The table lists the band gap, ionisation energy and electron affinity of 14 films with (010) faces that contain phosphorus, calculated with PBE in Quantum ESPRESSO.

```
crystal,crystal structure,film,band gap (eV),ionisation energy (eV),electron affinity (eV)
GaInAsP(010),Cm,6.2 Å,0.5,5.09,4.6
In4SbAsP2(010),Cm,6.6 Å,0.6,4.96,4.4
Al3As2P(010),Imm2,18.0 Å,1.0,5.40,4.4
Al2GaP3(010),Imm2,11.7 Å,1.3,5.55,4.2
Al5GaAs4P2(010),Cm,12.0 Å,1.1,5.31,4.2
AlGa5P6(010),Cm,11.7 Å,1.2,5.42,4.2
Al2GaAs2P(010),–,"12 Å, P at the surface",1.1,5.25,4.2
Al2GaInP4(010),Cm,7.9 Å,1.4,5.56,4.1
Ga4As3P(010),Cm,10.1 Å,0.9,5.00,4.1
Ga5AsP4(010),Cm,7.9 Å,1.3,5.29,4.0
Al2Ga4Sb4AsP(010),–,"9 Å, P at the surface",0.7,4.69,4.0
Ga6As5P(010),Cm,12.1 Å,1.0,4.95,3.9
AlGa2AsPN(010),–,"7 Å, As at the surface",1.7,5.43,3.7
AlIn3P4(010),Cm,4.1 Å,2.0,5.56,3.6
```

The ionisation energy and the band gap broadly increase together across the table. The trend does not hold for GaInAsP(010) against Ga6As5P(010). Although GaInAsP(010) has a higher ionisation energy, 5.09 eV compared with 4.95 eV, its band gap of 0.5 eV is smaller than the 1.0 eV of Ga6As5P(010). The same holds for Al3As2P(010) relative to Al2GaAs2P(010). At 5.40 eV, its ionisation energy is higher than the 5.25 eV of Al2GaAs2P(010), yet its band gap, 1.0 eV, is smaller than the 1.1 eV of Al2GaAs2P(010). With almost equal ionisation energies, 5.55 eV for Al2GaP3(010) and 5.56 eV for AlIn3P4(010), the two crystals still differ markedly in band gap: 1.3 eV against 2.0 eV.